Table of distance to the site's neighbours and substitution energy for point defects in crystals that contain hafnium

For 10 point defects in crystals that contain hafnium, the table gives the distance to the site's neighbours and substitution energy as calculated with SevenNet-0. The calculations were run in SevenNet 0.13.0.

| crystal | crystal structure | defect | mean distance to neighbours (Å) | substitution energy (eV) |
|---|---|---|---|---|
| Ba2HfTaO6 | P4/mmm | P-doped, cell of 30 atoms | 2.40 | 5.629 |
| ZrHfN2 | P-6m2 | Sc-doped, cell of 36 atoms | 2.28 | −0.661 |
| ZrHfTiGeO8 | I-4 | Bi-doped, cell of 48 atoms | 2.36 | 7.939 |
| Hf3Si2 | P4/mbm | As-doped, cell of 30 atoms | 2.78 | −0.276 |
| HfVSi | P4/nmm | Al-doped, cell of 24 atoms | 2.69 | 1.722 |
| Hf2TiSnO8 | P2 | H-doped, cell of 48 atoms | 2.13 | 3.894 |
| HfTi2N3 | I4/mmm | B-doped, cell of 30 atoms | 2.25 | 2.880 |
| Sc3HfN4 | Pm-3m | O-doped, cell of 32 atoms | 2.30 | −2.114 |
| Hf6O | P-31c | P-doped, cell of 42 atoms | 2.56 | 4.236 |
| HfB2 | P6/mmm | Al-doped, cell of 54 atoms | 2.03 | 3.291 |

The distance to the site's neighbours ranges from 2.03 Å for Al-doped HfB2 to 2.78 Å for As-doped Hf3Si2. For these crystals, the substitution energy does not follow the distance to the site's neighbours in any clear way. The energies listed are those of neutral defects, with atoms added or removed by exchange with the pure elements.